Using r2SCAN in the unnamed plane-wave code, I worked out the Young's modulus and birefringence for 7 crystals that contain germanium, and these calculated values make up the table below.

```
crystal,structure,Young's modulus (GPa),"birefringence, extraordinary less ordinary index"
Ge3N4,Fd-3m,438.3,0.0000
SrGeO3,cubic perovskite,331.9,0.0000
Sr2HfGeO6,Fm-3m,283.6,0.0000
HfGeO4,I4_1/a,273.7,-0.0589
MgGeO3,R-3,271.8,-0.0814
ZrGeO4,I4_1/a,257.4,-0.0576
ThGeO4,I4_1/amd,151.7,0.0767
```

The Young's modulus ranges from 151.7 GPa for ThGeO4 up to 438.3 GPa for Ge3N4. No clear trend links the Young's modulus to the birefringence in this set of results.